Crystals that contain beryllium: cohesive energies

The cohesive energies given here for 9 crystals that contain beryllium are computed values. They come from PBEsol calculations carried out with VASP 6.6.1. All calculations start from structures that r2SCAN had already relaxed. The mean atomic mass is not a calculated result. It follows directly from the chemical formula.

\begin{tabular}{lrrr}
\hline
crystal & structure & cohesive energy (eV/atom) & mean atomic mass (u) \\
\hline
BeO & wurtzite & 6.50 & 13 \\
MgBeC4 & Cmmm & 5.78 & 14 \\
BeAl2SiN4 & I-42m & 6.15 & 18 \\
Be4S3O & P-43m & 5.05 & 19 \\
Be2GaCuS4 & I-42m & 4.41 & 35 \\
Be4Se3O & P-43m & 4.61 & 36 \\
BeAl2SiAs4 & I-42m & 4.07 & 49 \\
BeCdTeSe & Pmm2 & 3.20 & 82 \\
ZnBeTe2 & R3m & 3.16 & 82 \\
\hline
\end{tabular}

There is an inverse tendency between mean atomic mass and cohesive energy. Crystals with a higher mean atomic mass mostly show a lower cohesive energy. Compare BeAl2SiN4 with MgBeC4. The mean atomic mass is 18 u for BeAl2SiN4 and 14 u for MgBeC4. The cohesive energy, however, is 6.15 eV/atom for BeAl2SiN4 and 5.78 eV/atom for MgBeC4, so that of BeAl2SiN4 is higher. Of all crystals listed, BeO has the highest cohesive energy (6.50 eV/atom). ZnBeTe2 has the lowest cohesive energy (3.16 eV/atom).